For 6 films with (100) faces, ionisation energy, electron affinity and band gap were computed with PBE0@PBE, using GPAW 26.7.0, and are collected below. The geometries used here come from an earlier relaxation with PBE.

```
crystal,crystal structure,film,ionisation energy (eV),electron affinity (eV),band gap (eV)
SiO2(100),P4_12_12,7.6 Å,9.803,1.519,8.284
GeSnO4(100),Cmmm,9.8 Å,9.504,6.839,2.665
AlGaO3(100),C2/m,5.9 Å,8.571,3.112,5.458
Ga3In2P5(100),Imm2,4.0 Å,6.354,3.153,3.201
MgSiN2(100),Pna2_1,8.0 Å,6.105,1.982,4.123
NaBiSeS(100),Pmn2_1,4.2 Å,5.210,2.473,2.738
```

Range of band gap: from 2.665 eV for GeSnO4(100) up to 8.284 eV for SiO2(100). Set side by side, band gap and electron affinity mostly run against each other, a larger band gap going with a smaller electron affinity. An exception is AlGaO3(100) against MgSiN2(100). Its band gap is larger (5.458 eV against 4.123 eV), yet its electron affinity is larger (3.112 eV against 1.982 eV). Mean band gap: 5.469 eV for the 3 crystals that contain oxygen, 3.354 eV for all others.